The values in the table were not taken from experiment but calculated with PBEsol in VASP: they gave the basal-plane thermal expansion coefficient at 300 K and elastic constant C12 of 11 crystals of space group P4/mmm.

| crystal | basal-plane thermal expansion coefficient at 300 K (×10⁻⁶/K) | C12 (GPa) |
|---|---|---|
| K2PdCl4 | 35 | 5.52 |
| CoRuSi2 | 14 | 205.65 |
| TaNbB2 | 5 | 215.19 |
| K2NiCl4 | 36 | 4.10 |
| TaMo3 | 5 | 165.61 |
| Al3Cu | 18 | 63.12 |
| K2PtBr4 | 31 | 5.11 |
| K2PtCl4 | 33 | 6.05 |
| TiAlRu2 | 7 | 137.67 |
| K2PdBr4 | 34 | 4.88 |
| ZrHf3N4 | 6 | 235.04 |

Along the series K2NiCl4 36 ×10⁻⁶/K, K2PdCl4 35 ×10⁻⁶/K, K2PtCl4 33 ×10⁻⁶/K, where one element moved down its group, the basal-plane thermal expansion coefficient at 300 K dropped steadily. The table showed a tendency for the elastic constant C12 to be lower in crystals whose basal-plane thermal expansion coefficient at 300 K was larger. Comparing ZrHf3N4 with TaMo3 gave a counterexample. The basal-plane thermal expansion coefficient at 300 K of ZrHf3N4, 6 ×10⁻⁶/K, was larger than that of TaMo3, 5 ×10⁻⁶/K, whereas its elastic constant C12, 235.04 GPa, was higher than the 165.61 GPa found for TaMo3. Taking only the 5 crystals that contain potassium, we obtained a mean basal-plane thermal expansion coefficient at 300 K of 34 ×10⁻⁶/K, compared with 9 ×10⁻⁶/K for all others.